# Mean nearest-neighbour distance and formation energy of crystals of three elements

The table below lists the mean nearest-neighbour distance and formation energy of 12 crystals of three elements, as calculated with PW91 in VASP.

| crystal | structure | mean nearest-neighbour distance (Å) | formation energy (eV/atom) |
|---|---|---|---|
| Ti2CuRu | P4/mmm | 2.664 | -0.386 |
| PdIrGe | P6_3/mmc | 2.593 | -0.072 |
| ZrPtSi2 | Pmc2_1 | 2.571 | -0.573 |
| ZnNiCu2 | P4/mmm | 2.552 | -0.125 |
| Ge2Sn3C | P3m1 | 2.457 | 0.479 |
| NiPtAs4 | P2_1/c | 2.434 | -0.367 |
| CoPt2Si6 | Immm | 2.371 | -0.440 |
| CoNi2Si6 | Immm | 2.328 | -0.401 |
| LiPt3B | P6/mmm | 2.275 | -0.504 |
| KTiO3 | P4mm | 2.039 | -2.327 |
| V6PN2 | P312 | 2.038 | -0.691 |
| Ca2OsH6 | Fm-3m | 1.914 | -0.627 |

As a rule, those crystals whose formation energy is higher also have a mean nearest-neighbour distance that is larger. Not every pair follows the trend. Ge2Sn3C, whose formation energy is higher than that of Ti2CuRu (0.479 eV/atom versus -0.386 eV/atom), has a mean nearest-neighbour distance of 2.457 Å, which is smaller than the 2.664 Å found for Ti2CuRu. A further counterexample is provided by NiPtAs4 and ZrPtSi2. Although the formation energy of NiPtAs4 is higher (-0.367 eV/atom against -0.573 eV/atom), its mean nearest-neighbour distance is smaller, at 2.434 Å as opposed to 2.571 Å for ZrPtSi2.